**Table of distance to the site's neighbours, change in volume per atom and gap between filled and empty levels for vanadium-doped crystals**

The following values of distance to the site's neighbours, change in volume per atom and gap between filled and empty levels for 11 vanadium-doped crystals are calculated, not measured. The calculations used r2SCAN as implemented in the unnamed code.

```
crystal,crystal structure,defect,mean distance to neighbours (Å),change in volume (%),gap between filled and empty levels (eV)
W3MoO12,P4,"V-doped, cell of 32 atoms",1.8144,1.731,0.00
GaCuSe2,I-42d,"V-doped, cell of 40 atoms",2.5149,1.352,0.00
GeO2,Pbcn,"V-doped, cell of 24 atoms",1.9194,0.912,0.72
ZrHfTi2O8,Cm,"V-doped, cell of 36 atoms",1.9469,-0.302,0.90
WO3,P4/nmm,"V-doped, cell of 32 atoms",1.8332,-0.793,0.00
WMoO6,P4/mmm,"V-doped, cell of 32 atoms",1.8702,-1.055,0.00
MgMoO4,C2/m,"V-doped, cell of 24 atoms",1.7154,-1.095,0.47
CaTa4O11,P6_322,"V-doped, cell of 32 atoms",1.9199,-1.181,2.44
ZnAg2SnS4,I-42m,"V-doped, cell of 32 atoms",2.2396,-1.952,0.52
Ca2SnO4,Pbam,"V-doped, cell of 28 atoms",2.0004,-2.199,1.52
TaNbO5,P1,"V-doped, cell of 42 atoms",1.8219,-2.277,2.78
```

There is a broad tendency for the gap between filled and empty levels to fall as the change in volume per atom rises, with some exceptions. V-doped GeO2 does not follow this pattern: its change in volume per atom is larger than that of V-doped WMoO6 (0.912 % against -1.055 %), yet its gap between filled and empty levels is larger (0.72 eV against 0.00 eV). Among the 3 crystals that contain tungsten, the gap between filled and empty levels averages 0.00 eV. Among the remaining crystals it averages 1.17 eV.